Here are the calculated distance to the site's neighbours and change in volume per atom for 8 arsenic-doped crystals, obtained with PBE+D3(BJ) in VASP 6.6.1.

| crystal | crystal structure | defect | mean distance to neighbours (Å) | change in volume (%) |
|---|---|---|---|---|
| GaInSeS | R3m | As-doped, cell of 28 atoms | 2.443 | −0.83 |
| W4Se7S | P3m1 | As-doped, cell of 36 atoms | 2.538 | −0.31 |
| TaMoTe2S2 | P-6m2 | As-doped, cell of 24 atoms | 2.597 | 0.27 |
| In4Te2SeS | P3m1 | As-doped, cell of 32 atoms | 2.637 | −1.06 |
| In4TeSeS2 | R3m | As-doped, cell of 32 atoms | 2.648 | −1.68 |
| Sn4Se5S3 | Pm | As-doped, cell of 24 atoms | 2.755 | −2.21 |
| BiSb3Te5Se | R3m | As-doped, cell of 30 atoms | 2.763 | −1.94 |
| Sb2Te2Se | P1 | As-doped, cell of 30 atoms | 2.932 | −2.22 |

As a tendency, a larger change in volume per atom goes with a smaller distance to the site's neighbours. Compare As-doped TaMoTe2S2 with As-doped GaInSeS: change in volume per atom 0.27 % against −0.83 %, distance to the site's neighbours 2.597 Å against 2.443 Å. The change in volume per atom of As-doped TaMoTe2S2 is larger, and still its distance to the site's neighbours is larger. Of the crystals in the table, As-doped TaMoTe2S2 has the largest change in volume per atom, 0.27 %, and As-doped Sb2Te2Se the smallest change in volume per atom, −2.22 %.